Calculated outward shift of the neighbours and defect formation energy of point defects in crystals that contain sulfur

The table lists the outward shift of the neighbours and defect formation energy of 7 point defects in crystals that contain sulfur, which we calculate with PBE+D3(BJ) in VASP 6.6.1.

| crystal | crystal structure | defect | mean outward shift of neighbours (Å) | defect formation energy (eV) |
|---|---|---|---|---|
| W2Mo2Se7S | P3m1 | S-on-W antisite (site 2 of 2), cell of 36 atoms | 0.065 | 4.4 |
| W4Se7S | P3m1 | S-on-W antisite (site 4 of 4), cell of 36 atoms | 0.063 | 4.4 |
| Mo2Te2SeS | P3m1 | S vacancy, cell of 23 atoms | -0.001 | 3.8 |
| WSeS | P-3m1 | W vacancy, cell of 23 atoms | -0.028 | 5.3 |
| Ta2Se3S | P3m1 | S vacancy, cell of 23 atoms | -0.070 | 3.6 |
| Bi2Sb2Se3S3 | R3m | Se-on-Bi antisite (next to 3 S and 3 Se), cell of 30 atoms | -0.089 | 1.9 |
| In4TeSe2S | P3m1 | In vacancy (site 3 of 4), cell of 31 atoms | -0.723 | 2.6 |

We see defect formation energy and outward shift of the neighbours move together in most rows: a crystal with a higher defect formation energy usually has a larger outward shift of the neighbours. The W vacancy in WSeS and the S-on-W antisite in W2Mo2Se7S go against this tendency: the W vacancy in WSeS has the higher defect formation energy (5.3 eV against 4.4 eV), yet its outward shift of the neighbours is smaller, -0.028 Å against 0.065 Å. Among the crystals that contain tungsten, 3 in all, the mean outward shift of the neighbours is 0.033 Å. For the rest it is -0.221 Å. The defects carry no charge, and the energies assume exchange of atoms with the pure elements.